For 11 crystals that contain beryllium we compute the volume per atom and bulk modulus with PBEsol, using VASP, and collect the results in the table below.

\begin{tabular}{lrrr}
\hline
crystal & structure & volume per atom (Å³) & bulk modulus (GPa) \\
\hline
BeAu & P2\_13 & 12.63 & 166.87 \\
ZnBeTe2 & Pmc2\_1 & 24.88 & 55.06 \\
Be2AlCuS4 & I-42m & 16.08 & 93.75 \\
NaBeBi & P6\_3/mmc & 24.24 & 31.97 \\
HfBe2Co & Heusler & 11.34 & 162.94 \\
Zn3BeTe4 & P-43m & 26.41 & 53.08 \\
BeHgS2 & P6\_3mc & 19.22 & 69.82 \\
BeCdO2 & Pmn2\_1 & 10.35 & 144.04 \\
ZnBeS2 & R3m & 16.68 & 86.19 \\
ZnBe2CdTe2Se2 & Cm & 23.40 & 58.44 \\
BeHg2Te2S & Imm2 & 26.83 & 52.98 \\
\hline
\end{tabular}

BeAu shows the highest bulk modulus in the table (166.87 GPa), while NaBeBi shows the lowest (31.97 GPa). The volume per atom and the bulk modulus largely run against each other: where the volume per atom is larger, the bulk modulus is usually lower. Compare BeAu with BeCdO2. The volume per atom of BeAu is larger (12.63 Å³ against 10.35 Å³), while its bulk modulus is higher (166.87 GPa against 144.04 GPa). If we separate the 4 crystals that contain tellurium from the rest, their mean bulk modulus is 54.89 GPa, against 107.94 GPa for the remainder.